This table lists elastic constant C33, mean nearest-neighbour distance and shear modulus for 10 crystals of space group P-3m1, all calculated with PET-OMat-S in UPET.

```json
[
  {"crystal": "BaCd2Sb2", "C33 (GPa)": 49, "mean nearest-neighbour distance (Å)": 3.0668, "shear modulus (GPa)": 14.7},
  {"crystal": "CaV2As2", "C33 (GPa)": 129, "mean nearest-neighbour distance (Å)": 2.5903, "shear modulus (GPa)": 30.6},
  {"crystal": "Cd3SeS2", "C33 (GPa)": 108, "mean nearest-neighbour distance (Å)": 2.7805, "shear modulus (GPa)": 32.3},
  {"crystal": "Mg3TeSe2", "C33 (GPa)": 102, "mean nearest-neighbour distance (Å)": 2.8145, "shear modulus (GPa)": 35.9},
  {"crystal": "MnCo2CuGe2", "C33 (GPa)": 212, "mean nearest-neighbour distance (Å)": 2.4348, "shear modulus (GPa)": 40.5},
  {"crystal": "Pd3Ir", "C33 (GPa)": 297, "mean nearest-neighbour distance (Å)": 2.7502, "shear modulus (GPa)": 61.2},
  {"crystal": "Zr2MoN3", "C33 (GPa)": 391, "mean nearest-neighbour distance (Å)": 2.2379, "shear modulus (GPa)": 87.3},
  {"crystal": "Hf2VO6", "C33 (GPa)": 327, "mean nearest-neighbour distance (Å)": 2.1273, "shear modulus (GPa)": 114.5},
  {"crystal": "Ti3Al2W3C4", "C33 (GPa)": 352, "mean nearest-neighbour distance (Å)": 2.2321, "shear modulus (GPa)": 127.6},
  {"crystal": "ZrTi5N6", "C33 (GPa)": 439, "mean nearest-neighbour distance (Å)": 2.1460, "shear modulus (GPa)": 149.6}
]
```

The largest mean nearest-neighbour distance in the table belongs to BaCd2Sb2, at 3.0668 Å, and the smallest to Hf2VO6, at 2.1273 Å. Crystals with a higher elastic constant C33 mostly have a smaller mean nearest-neighbour distance. One exception is Zr2MoN3 against Hf2VO6: Zr2MoN3 has the higher elastic constant C33 (391 GPa versus 327 GPa), but its mean nearest-neighbour distance is larger, 2.2379 Å versus 2.1273 Å.